This table contains net spin moment per atom and volume per atom of 12 crystals that contain nickel. The values come from PBE calculations run in VASP.

```
crystal              net moment per atom (μB)  volume per atom (Å³)
YGaNi2 (Pnma)                           0.000                 16.17
LaNi4B (P6/mmm)                         0.000                 13.08
Ni3Pt (Cmmm)                            0.562                 12.28
RbNiP3O9 (R3)                           0.143                 15.76
Nb3Ga4Co8Ni (Pm-3m)                     0.481                 12.84
Co3NiRu4 (P4/mmm)                       0.659                 12.49
Al2Ni2Si (P6_3/mmc)                     0.000                 14.21
Mg3Ni20P6 (Fm-3m)                       0.000                 11.74
YGa3Ni (Pnma)                           0.000                 17.51
Hf3Ni7C2 (P6_3/mmc)                     0.000                 12.03
V4NiAs (P4/mcc)                         0.000                 13.52
Y2CoNi11P7 (Pm)                         0.000                 12.35
```

The largest volume per atom in the table belongs to YGa3Ni (17.51 Å³), the smallest to Mg3Ni20P6 (11.74 Å³). No clear relation between volume per atom and net spin moment per atom is seen in this table. The mean volume per atom is 15.51 Å³ among the 3 crystals that contain gallium and 13.05 Å³ among the rest.